Calculated density of states near the Fermi level and mean nearest-neighbour distance of crystals that contain copper

The density of states near the Fermi level and mean nearest-neighbour distance of 15 crystals that contain copper are listed below. They were computed with VASP, using MS-B86bl. Unlike the other columns, the mean atomic mass comes from the formula alone.

| crystal | DOS within 0.2 eV of the Fermi level (states/eV per atom) | mean atomic mass (u) | mean nearest-neighbour distance (Å) |
|---|---|---|---|
| CuPd (CsCl type) | 1.0 | 84.98 | 2.5753 |
| Ta3Cu4 (I4/mmm) | 0.7 | 113.86 | 2.5936 |
| TiCu7 (Fm-3m) | 0.7 | 61.59 | 2.5863 |
| Nb3Cu4 (I4/mmm) | 0.7 | 76.13 | 2.6148 |
| ZrNi4Cu (F-43m) | 0.6 | 64.92 | 2.4804 |
| TiAlNiCu (F-43m) | 0.5 | 49.27 | 2.5665 |
| AlNiCuIr (Pmmm) | 0.4 | 85.36 | 2.5145 |
| Ti3Cu4 (I4/mmm) | 0.4 | 56.83 | 2.5755 |
| TiAlCuPt (F-43m) | 0.4 | 83.37 | 2.6494 |
| In2Cu (I4/mcm) | 0.4 | 97.73 | 2.7713 |
| Cu3AsS4 (P-43m) | 0.3 | 49.23 | 2.2872 |
| Al3Cu4 (I4/mmm) | 0.2 | 47.88 | 2.5181 |
| Ca2CuO3 (Immm) | 0.1 | 31.95 | 2.0738 |
| Sr2CuO3 (Immm) | 0.1 | 47.80 | 2.1563 |
| Ba2CuO3 (Immm) | 0.1 | 64.37 | 2.2123 |

The mean nearest-neighbour distance of In2Cu is 2.7713 Å, the largest in the table. The mean nearest-neighbour distance of Ca2CuO3 is 2.0738 Å, the smallest. The mean atomic mass and the mean nearest-neighbour distance tend to rise together. Where the mean atomic mass is higher, the mean nearest-neighbour distance is mostly larger too. AlNiCuIr and TiCu7 go against this tendency. The mean atomic mass of AlNiCuIr is higher, 85.36 u against 61.59 u. Yet its mean nearest-neighbour distance is smaller, 2.5145 Å against 2.5863 Å. Along Ca2CuO3 2.0738 Å, Sr2CuO3 2.1563 Å, Ba2CuO3 2.2123 Å, one element is replaced by the next one down its group. Each step raises the mean nearest-neighbour distance.